Here we list product of resistivity and mean free path and Fermi velocity for 10 crystals of two elements. The calculations used PBEsol and were run in Quantum ESPRESSO 7.5. Note on mean atomic mass: it is derived from the formula alone.

| crystal | resistivity × mean free path (×10⁻¹⁶ Ω m²) | mean atomic mass (u) | mean Fermi velocity (×10⁵ m/s) |
|---|---|---|---|
| Ti2Cd (I4/mmm) | 16.289 | 69.38 | 2.9 |
| TaGa3 (I4/mmm) | 35.315 | 97.53 | 3.8 |
| TiAl2 (I4/mmm) | 12.697 | 33.94 | 4.5 |
| WGe2 (I4/mmm) | 21.806 | 109.70 | 4.7 |
| NiP (Cmcm) | 7.936 | 44.83 | 6.5 |
| ZnPt (WC type) | 7.356 | 130.23 | 7.1 |
| W2Mo (CdI2 type) | 7.392 | 154.54 | 8.0 |
| Au3Pd (Pmm2) | 10.008 | 174.33 | 8.8 |
| InCu (P4/nmm) | 6.836 | 89.18 | 11.1 |
| SnAs (rock salt) | 9.231 | 96.82 | 15.2 |

TaGa3 has the largest product of resistivity and mean free path in the table, 35.315 ×10⁻¹⁶ Ω m². InCu has the smallest product of resistivity and mean free path, 6.836 ×10⁻¹⁶ Ω m². Sorting by Fermi velocity roughly reverses the order by product of resistivity and mean free path. Crystals with a higher Fermi velocity mostly have a smaller product of resistivity and mean free path. SnAs is an exception. Its Fermi velocity is higher than that of ZnPt (15.2 ×10⁵ m/s against 7.1 ×10⁵ m/s). Yet its product of resistivity and mean free path is larger: 9.231 ×10⁻¹⁶ Ω m² against 7.356 ×10⁻¹⁶ Ω m².